## Bulk moduli for crystals of two elements

I calculated the bulk moduli of 10 crystals of two elements with LDA, using the unnamed code, and put the results in the table below. The mean atomic mass column comes straight from the chemical formula, not from the calculations.

\begin{tabular}{lrrr}
\hline
crystal & structure & mean atomic mass (u) & bulk modulus (GPa) \\
\hline
Ni3Sn4 & C2/m & 93 & 124 \\
ZrIr3 & Pm-3m & 167 & 313 \\
ZrIr2 & Fd-3m & 159 & 284 \\
WIr & Pmma & 188 & 378 \\
Co3Si & P6\_3/mmc & 51 & 293 \\
LaBi & Fm-3m & 174 & 56 \\
YGa2 & AlB2 type & 76 & 84 \\
SnBi & I-4m2 & 164 & 58 \\
RuSb2 & Pnnm & 115 & 136 \\
HfW2 & Fd-3m & 182 & 244 \\
\hline
\end{tabular}

In this set, the bulk modulus and the mean atomic mass don't seem to be connected in any obvious way. Of all the entries, WIr comes out with the highest bulk modulus (378 GPa), while the lowest bulk modulus belongs to LaBi (56 GPa).